Crystals of space group Cmmm: Fermi velocity, degree of spin polarisation near the Fermi level, density of states near the Fermi level and net spin moment per atom

The table lists the Fermi velocity, degree of spin polarisation near the Fermi level, density of states near the Fermi level and net spin moment per atom of 6 crystals of space group Cmmm. All values were calculated with LDA in FLEUR MaX-R8.1. Structural relaxation was done separately, with PBEsol.

<table>
<tr><th>crystal</th><th>mean Fermi velocity (×10⁵ m/s)</th><th>degree of spin polarisation (%)</th><th>DOS within 0.2 eV of the Fermi level (states/eV per atom)</th><th>net moment per atom (μB)</th></tr>
<tr><td>Ni3Ag</td><td>2.1</td><td>69.84</td><td>1.5</td><td>0.35</td></tr>
<tr><td>Ni3Cu</td><td>2.1</td><td>56.14</td><td>1.4</td><td>0.31</td></tr>
<tr><td>FeNi3</td><td>2.6</td><td>66.26</td><td>1.1</td><td>1.09</td></tr>
<tr><td>CoCu</td><td>3.0</td><td>65.23</td><td>1.1</td><td>0.74</td></tr>
<tr><td>FePd3</td><td>3.0</td><td>57.01</td><td>1.0</td><td>1.00</td></tr>
<tr><td>Fe2NiPt</td><td>3.7</td><td>26.92</td><td>0.7</td><td>1.54</td></tr>
</table>

The net spin moment per atom ranges from 0.31 μB for Ni3Cu to 1.54 μB for Fe2NiPt. Density of states near the Fermi level and net spin moment per atom mostly run in opposite directions. A higher density of states near the Fermi level usually comes with a smaller net spin moment per atom. An exception is Ni3Ag. Its density of states near the Fermi level of 1.5 states/eV per atom is higher than the 1.4 states/eV per atom of Ni3Cu. Its net spin moment per atom of 0.35 μB is larger than the 0.31 μB of Ni3Cu. For the 3 crystals that contain iron, the net spin moment per atom averages 1.21 μB. The remaining crystals average 0.47 μB.